**Elastic constant C11, entropy at 298 K and band gap for a set of crystals that contain oxygen**

The elastic constant C11, entropy at 298 K and band gap of 7 crystals that contain oxygen were computed with VASP 6.6.1, using r2SCAN, and are shown in the following table.

| crystal | structure | C11 (GPa) | entropy at 298 K (J/(K·mol of atoms)) | band gap (eV) |
|---|---|---|---|---|
| CdO | P4_2/mnm | 88.8 | 29 | 0.152 |
| MgHgO2 | R-3m | 156.6 | 23 | 2.274 |
| Sc3GaO | Pm-3m | 215.5 | 27 | 0.000 |
| SnO2 | Pa-3 | 384.5 | 17 | 1.566 |
| HfO2 | P4_2/nmc | 407.8 | 20 | 5.287 |
| Al2O3 | R-3c | 506.3 | 10 | 7.183 |
| SiO2 | Pa-3 | 698.4 | 8 | 5.353 |

As a rule, the elastic constant C11 is lower where the entropy at 298 K is higher, though the rule is not strict. The tendency does not hold for Sc3GaO and MgHgO2. With 27 J/(K·mol of atoms) against 23 J/(K·mol of atoms), Sc3GaO has the higher entropy at 298 K, but with 215.5 GPa against 156.6 GPa, its elastic constant C11 is higher. No crystal in the table exceeds the entropy at 298 K of CdO, which is 29 J/(K·mol of atoms), and none falls below that of SiO2, which is 8 J/(K·mol of atoms).